## Mean nearest-neighbour distance, Poisson's ratio and transverse speed of sound of crystals of three elements from calculation

The following table summarizes the mean nearest-neighbour distance, Poisson's ratio and transverse speed of sound calculated for 12 crystals of three elements, where every calculation used r2SCAN in the unnamed plane-wave code.

| crystal | mean nearest-neighbour distance (Å) | Poisson's ratio | transverse speed of sound (km/s) |
|---|---|---|---|
| YGaO3 (P6_3cm) | 1.987 | 0.3002 | 3.789 |
| ScIn3N4 (Pm-3m) | 2.311 | 0.2506 | 3.914 |
| Fe2Si3Ge (I4mm) | 2.342 | 0.2103 | 4.758 |
| ZnCo2Si (P4/mmm) | 2.371 | 0.3104 | 3.329 |
| ZnHg3Se4 (Cm) | 2.562 | 0.3615 | 1.456 |
| Cd4TeSe3 (P3m1) | 2.678 | 0.3626 | 1.614 |
| TaWMo2 (F-43m) | 2.760 | 0.3106 | 2.850 |
| HfZn3Al3 (R-3m) | 2.785 | 0.2410 | 3.028 |
| CsRb3F4 (Pm-3m) | 2.874 | 0.3052 | 1.774 |
| SrCaS2 (P4/mmm) | 2.941 | 0.2223 | 3.503 |
| PbSnS2 (P4/mmm) | 2.949 | 0.2692 | 2.246 |
| Ac2ZnHg (Heusler) | 3.443 | 0.2912 | 1.545 |

Among the crystals in the table, Fe2Si3Ge has the highest transverse speed of sound (4.758 km/s), whereas ZnHg3Se4 has the lowest (1.456 km/s). The Poisson's ratio tends to decrease as the transverse speed of sound increases, so that crystals whose transverse speed of sound is higher mostly show a lower Poisson's ratio. Not all pairs follow the trend. For TaWMo2, the transverse speed of sound is higher than for Ac2ZnHg (2.850 km/s against 1.545 km/s), while the Poisson's ratio of TaWMo2 (0.3106) is higher than that of Ac2ZnHg (0.2912).